Below are calculated values of the volume per atom and density for 10 crystals that contain boron. The method throughout was PBE, run in the unnamed plane-wave code.

| crystal | volume per atom (Å³) | density (g/cm³) |
|---|---|---|
| Hf2B (P-3m1) | 16.4 | 12.4 |
| WB3 (Cu3Au type) | 8.7 | 10.3 |
| GaB3As4 (P-43m) | 16.2 | 5.2 |
| BAs (Cmm2) | 13.9 | 5.1 |
| InBS2 (P-3m1) | 16.9 | 4.7 |
| BP2 (P-3m1) | 14.7 | 2.7 |
| B2N (Pn-3m) | 7.4 | 2.7 |
| SiB4 (Im-3m) | 9.4 | 2.5 |
| BC2 (P4_2/mmc) | 7.8 | 2.5 |
| B2Cl3 (P-3m1) | 18.3 | 2.3 |

Of the crystals listed, Hf2B has the highest density, at 12.4 g/cm³, whilst B2Cl3 has the lowest, at 2.3 g/cm³. No obvious pattern links the volume per atom of these crystals to their density. The density follows from the mean atomic mass (in u) divided by the volume per atom (in Å³), times 1.6605 to convert to g/cm³. Volume per atom hardly separates Hf2B from GaB3As4 (16.4 Å³ and 16.2 Å³), whereas density does so clearly (12.4 g/cm³ and 5.2 g/cm³).